Values of mean nearest-neighbour distance, minimum direct gap and formation energy for 10 crystals that contain nitrogen are given below. They were calculated with GPAW at the LDA level. Mean atomic masses are given from the formula and are not calculation results.

\begin{tabular}{lrrrrr}
\hline
crystal & structure & mean nearest-neighbour distance (Å) & minimum direct gap (eV) & formation energy (eV/atom) & mean atomic mass (u) \\
\hline
Si3Ge3N8 & Pm & 1.7644 & 3.48 & -0.838 & 29.6 \\
AlB3N4 & P-43m & 1.6251 & 3.49 & -1.286 & 14.4 \\
AgCSN & P6\_3mc & 1.5171 & 1.98 & 0.256 & 41.5 \\
CuPN2 & I-42d & 1.7466 & 2.08 & -0.450 & 30.6 \\
AlBPN & P-6m2 & 1.8141 & 0.69 & -0.541 & 20.7 \\
ScInN2 & P4/mmm & 2.2511 & 1.01 & -1.087 & 46.9 \\
AlN & rock salt & 2.0094 & 6.01 & -1.594 & 20.5 \\
Mg3BN3 & P4/mmm & 1.7376 & 0.49 & -1.059 & 18.0 \\
Sc3AlIn2N6 & C2/m & 2.1461 & 0.85 & -1.311 & 39.6 \\
Y2BrNF2 & P-6m2 & 2.3406 & 2.49 & -3.025 & 51.6 \\
\hline
\end{tabular}

AgCSN has the highest formation energy in the table, at 0.256 eV/atom. Y2BrNF2 has the lowest, at -3.025 eV/atom. A larger mean nearest-neighbour distance tends to go with a lower formation energy. This is a tendency, not a strict rule. AlBPN and AlB3N4 go against this tendency. AlBPN has the larger mean nearest-neighbour distance of the two (1.8141 Å against 1.6251 Å). Yet its formation energy is higher: -0.541 eV/atom against -1.286 eV/atom.